This table shows the density, minimum optical phonon frequency, transverse speed of sound and bulk modulus of 12 crystals that contain indium. None of the values is measured: all were calculated in UPET 0.3.1 with PET-MAD-S 1.6.

\begin{tabular}{lrrrr}
\hline
crystal & density (g/cm³) & min. optical phonon at Γ (cm⁻¹) & transverse speed of sound (km/s) & bulk modulus (GPa) \\
\hline
GaIn4BN6 (Cm) & 6.830 & 107.1 & 3.498 & 175.9 \\
Al5InP6 (Pmm2) & 2.829 & 68.9 & 3.933 & 76.9 \\
Al2Ga2InAs5 (Cm) & 4.748 & 58.5 & 2.794 & 63.8 \\
AlInBiP (Pmm2) & 5.561 & 55.8 & 2.129 & 53.7 \\
In2Ag9Au (Cmmm) & 10.700 & 42.7 & 1.524 & 81.0 \\
AlIn3Sb2P2 (Amm2) & 4.906 & 40.5 & 2.298 & 54.7 \\
GaIn2BiSb2 (Imm2) & 6.113 & 40.3 & 1.903 & 40.5 \\
In2TeS (Pmn2\_1) & 5.514 & 33.2 & 1.734 & 25.8 \\
InAuSb2 (P3m1) & 7.241 & 31.0 & 0.961 & 50.7 \\
Ga5InSb4As2 (P3m1) & 5.474 & 30.4 & 2.367 & 52.0 \\
In3BiAs3P (Amm2) & 5.643 & 29.2 & 1.050 & 51.6 \\
Cs3RbLi2In2I12 (R3m) & 4.538 & 16.5 & 1.188 & 13.2 \\
\hline
\end{tabular}

The bulk modulus of GaIn4BN6, 175.9 GPa, is the highest in the table, while that of Cs3RbLi2In2I12, 13.2 GPa, is the lowest. If we compare the minimum optical phonon frequency with the bulk modulus, we see a general tendency for a higher minimum optical phonon frequency to come with a higher bulk modulus. We should not read too much into this tendency. For GaIn2BiSb2 the minimum optical phonon frequency is 40.3 cm⁻¹ and for Ga5InSb4As2 it is 30.4 cm⁻¹, so GaIn2BiSb2 has the higher minimum optical phonon frequency. Its bulk modulus, however, is lower, at 40.5 GPa against 52.0 GPa.